For 15 crystals that contain zinc, we calculated the minimum direct gaps with G0W0@PBEsol, using VASP 6.6.1. The results are given below. The geometries entering these calculations had been relaxed with PBE. The column of mean atomic mass is determined by the formula, not by the calculations.

| crystal | mean atomic mass (u) | minimum direct gap (eV) |
|---|---|---|
| Mg3ZnO4 (P3m1) | 25.3 | 3.924 |
| Mg2ZnO3 (Immm) | 27.0 | 5.173 |
| ZnSiN2 (R3m) | 30.4 | 1.794 |
| MgZnO2 (R-3m) | 30.4 | 4.609 |
| ZnO (rock salt) | 40.7 | 3.096 |
| ZnS (zinc blende) | 48.7 | 3.068 |
| MgZnW2O8 (P2) | 48.8 | 4.715 |
| MgZn2SeS2 (P3m1) | 49.7 | 2.562 |
| ZnWO4 (P2/c) | 52.2 | 4.346 |
| Zn2SeS (P-4m2) | 60.4 | 2.391 |
| BaZnPF (P4/nmm) | 63.2 | 1.186 |
| ZnSe (zinc blende) | 72.2 | 2.058 |
| ZnCdSeS (Pmm2) | 72.2 | 1.555 |
| BaZnAsF (P4/nmm) | 74.2 | 0.883 |
| ZnCdTe2 (P3m1) | 108.2 | 1.279 |

Mg2ZnO3 has the largest minimum direct gap in the table, and BaZnAsF has the smallest minimum direct gap. A larger minimum direct gap is, in most cases, accompanied by a lower mean atomic mass. Compared with ZnSiN2, ZnWO4 has a larger minimum direct gap (4.346 eV against 1.794 eV) but a higher mean atomic mass (52.2 u against 30.4 u), contrary to the trend. A further exception involves MgZnW2O8 and Mg3ZnO4: MgZnW2O8 has the larger minimum direct gap (4.715 eV against 3.924 eV for Mg3ZnO4), while its mean atomic mass (48.8 u) is higher than that of Mg3ZnO4 (25.3 u). Crystals that contain oxygen, 6 in number, have a mean minimum direct gap of 4.311 eV, whereas the others have one of 1.864 eV.